The mean nearest-neighbour distance and net spin moment per atom of 15 films that contain boron have been calculated with PBEsol, using the unnamed plane-wave code. The results are collected in the following table.

```
crystal,crystal structure,film,mean nearest-neighbour distance (Å),net moment per atom (μB)
FeNiB(010),–,"8 Å, Fe at the surface",2.03,0.806
FeOsMoB4(001),–,"12 Å, Os at the surface",1.97,0.076
Mn2Al3B10(10-11),–,"10 Å, Mn at the surface",1.89,0.405
Mn5Fe3Ru2B10(100),–,"7 Å, Ru at the surface",1.94,0.764
CeB6(111),Pm-3m,4.7 Å,1.79,0.073
Fe2CoNi3B3(010),–,"8 Å, Co at the surface",2.03,0.635
Zr3MnCo2B3C3(100),–,"10 Å, Mn at the surface",1.81,0.230
Cr2Mo5B14(11-20),–,"11 Å, Cr at the surface",1.92,0.181
Mn4BP3(100),–,"10 Å, B at the surface",2.17,0.754
Fe2B(101),I4/mcm,8.0 Å,2.06,1.250
V2Mn5Fe3B10(100),–,"7 Å, V at the surface",1.93,0.765
FeCoB2(100),I-4m2,7.3 Å,1.92,0.371
FeCoMoB4(001),–,"12 Å, Co at the surface",1.92,0.044
FeCoB(110),Fmmm,5.3 Å,2.03,1.054
CrB2(10-11),P6/mmm,3.9 Å,1.82,0.235
```

The net spin moment per atom ranges from 0.044 μB for FeCoMoB4(001) to 1.250 μB for Fe2B(101). Crystals with a larger mean nearest-neighbour distance tend to have a larger net spin moment per atom as well.

One exception is given by FeOsMoB4(001), whose mean nearest-neighbour distance (1.97 Å) is larger than that of Mn2Al3B10(10-11) (1.89 Å) while its net spin moment per atom (0.076 μB) is smaller than that of Mn2Al3B10(10-11) (0.405 μB). For Cr2Mo5B14(11-20) and V2Mn5Fe3B10(100), the mean nearest-neighbour distances of 1.92 Å and 1.93 Å are close, whereas the net spin moments per atom, 0.181 μB and 0.765 μB, are not. The mean net spin moment per atom is 0.100 μB for the 3 crystals that contain molybdenum and 0.612 μB for all others.